Volume per atom and density of crystals of space group R-3m

The table lists the volume per atom and density of 8 crystals of space group R-3m, calculated with PBE in VASP 6.6.1. Mean atomic masses were taken from the formulas and did not come from the calculations.

| crystal | volume per atom (Å³) | mean atomic mass (u) | density (g/cm³) |
|---|---|---|---|
| ZnSnN2 | 11.57 | 53.03 | 7.61 |
| AgSi | 16.67 | 67.98 | 6.77 |
| In3B2 | 18.12 | 73.22 | 6.71 |
| Zr3Si2F | 17.03 | 58.14 | 5.67 |
| MgTe4 | 33.47 | 106.94 | 5.31 |
| Ge7I | 32.91 | 79.41 | 4.01 |
| Mg2Sb | 24.69 | 56.79 | 3.82 |
| B4N3 | 6.51 | 12.18 | 3.10 |

As a tendency, the mean atomic mass was higher for crystals with a larger volume per atom. Mg2Sb and AgSi did not follow this tendency. Mg2Sb had the larger volume per atom of the two (24.69 Å³ against 16.67 Å³), but its mean atomic mass of 56.79 u was lower than the 67.98 u of AgSi. Of all entries, the volume per atom of MgTe4 was largest (33.47 Å³), and that of B4N3 was smallest (6.51 Å³).